The table below lists maximum atomic spin moment, distance to the site's neighbours, maximum gap near the Fermi level and change in volume per atom for 11 point defects in crystals that contain titanium. These are calculated values, obtained with PBEsol using the unnamed code.

```
crystal    crystal structure                      defect  max. spin moment of an atom (μB)  mean distance to neighbours (Å)  max. gap near the Fermi level (eV)  change in volume (%)
SrTiO3                  Amm2   V-doped, cell of 30 atoms                             0.482                           1.9053                               1.403                 -1.13
Ti2SnO6                   C2  Sb-doped, cell of 36 atoms                             0.148                           1.9667                               2.242                 -0.70
HfTi2VO8                  P2  Sb-doped, cell of 48 atoms                             0.850                           2.0069                               1.860                 -0.08
ZrHfTi2O8                 Pm  La-doped, cell of 48 atoms                             0.401                           2.3293                               2.461                  0.26
Ba2HfTiO6               Pmm2                     8.33% N                             0.528                           1.9376                               1.272                  0.26
Sr2TiGeO6              Fm-3m   N-doped, cell of 40 atoms                             0.407                           1.9040                               2.256                  0.58
HfTiO4                  P2_1                      25% Nb                             0.244                           2.0589                               2.711                  1.66
Mg2TiO4               spinel                    3.12% Cl                             0.356                           2.3916                               3.554                  2.12
CaTiGeO5                C2/c  Cl-doped, cell of 32 atoms                             0.207                           2.1838                               2.760                  2.80
Ti2SiGeO8               Immm  Er-doped, cell of 36 atoms                             3.081                           2.1019                               0.896                  2.90
TiO2                  P6_422                     16.7% F                             0.252                           1.9465                               3.391                  4.26
```

At the top end of the maximum gap near the Fermi level column sits Mg2TiO4 with 3.12% Cl with 3.554 eV. At the bottom end sits Er-doped Ti2SiGeO8 with 0.896 eV. The maximum atomic spin moment and the maximum gap near the Fermi level broadly run in opposite directions here. A larger maximum atomic spin moment usually means a smaller maximum gap near the Fermi level, though not in every case. Mg2TiO4 with 3.12% Cl and Sb-doped Ti2SnO6 are a case where the trend breaks. Although Mg2TiO4 with 3.12% Cl has the larger maximum atomic spin moment, at 0.356 μB versus 0.148 μB, its maximum gap near the Fermi level is larger, at 3.554 eV versus 2.242 eV.